**Tabulated surface energy, minimum direct gap, electron affinity and mean nearest-neighbour distance for films with (11-20) faces**

For 13 films with (11-20) faces, the surface energy, minimum direct gap, electron affinity and mean nearest-neighbour distance were calculated with PBE in VASP, and the results are collected in the following table.

```
crystal	crystal structure	film	surface energy (J/m²)	minimum direct gap (eV)	electron affinity (eV)	mean nearest-neighbour distance (Å)
Al2InSb2As(11-20)	P3m1	6.6 Å	0.455	0.353	4.7	2.6304
Ga5Sb3As2(11-20)	R3m	6.4 Å	0.471	0.462	4.5	2.5818
Ga2AsN(11-20)	R3m	5.5 Å	0.392	0.646	4.6	2.0654
In3SbAsP(11-20)	P3m1	6.6 Å	0.428	0.712	4.4	2.6538
Ga3B2SbAs4(11-20)	R3m	7.7 Å	0.216	0.970	4.1	2.2834
BaAg2S2(11-20)	P-3m1	8.8 Å	0.388	1.074	3.0	2.6645
Mg2PCl(11-20)	P3m1	5.9 Å	0.627	1.109	3.8	2.4814
CdTe(11-20)	wurtzite	11.6 Å	0.174	1.404	4.0	2.8233
BaMg2P2(11-20)	P-3m1	13.2 Å	0.719	1.551	2.6	2.7095
In3As2P(11-20)	P3m1	4.3 Å	0.381	1.628	3.6	2.5741
MgSiN2(11-20)	P3m1	6.2 Å	0.916	1.824	3.1	1.7693
Mg4CdS5(11-20)	R3m	6.1 Å	0.543	2.669	3.4	2.4122
LuYO3(11-20)	P-3m1	3.6 Å	1.191	2.829	2.0	2.0940
```

As a rule, though not without exceptions, the crystals with the larger electron affinities are those with the smaller minimum direct gaps. The tendency does not hold for In3As2P(11-20) and BaAg2S2(11-20). Here In3As2P(11-20) has the larger electron affinity (3.6 eV, against 3.0 eV for BaAg2S2(11-20)), but its minimum direct gap, 1.628 eV, is larger than the 1.074 eV found for BaAg2S2(11-20). The values of the minimum direct gap extend from 0.353 eV, obtained for Al2InSb2As(11-20), up to 2.829 eV, obtained for LuYO3(11-20).